The table lists the formation energy, density and mean nearest-neighbour distance of 6 crystals of space group C2, calculated with PBEsol+D3 in SIESTA. The column for mean atomic mass followed from the composition alone and did not depend on the calculations.

| crystal | formation energy (eV/atom) | density (g/cm³) | mean nearest-neighbour distance (Å) | mean atomic mass (u) |
|---|---|---|---|---|
| AlIn3Hg2Te8 | -0.28 | 6.468 | 2.75 | 128.10 |
| Al3InHg2Te8 | -0.32 | 6.062 | 2.67 | 115.55 |
| AlIn4SbAs2P2 | -0.22 | 5.069 | 2.51 | 81.98 |
| Zn4Ge2SnPbAs8 | -0.05 | 5.822 | 2.46 | 83.25 |
| GaAg2BTe2Se2 | -0.10 | 6.194 | 2.32 | 88.68 |
| Li6HS2I | -1.21 | 2.255 | 2.17 | 23.37 |

Across the table, the mean atomic mass and the density mostly increased together. The tendency did not hold for Al3InHg2Te8 compared with GaAg2BTe2Se2: with a higher mean atomic mass (115.55 u against 88.68 u), Al3InHg2Te8 had a lower density, 6.062 g/cm³ against 6.194 g/cm³.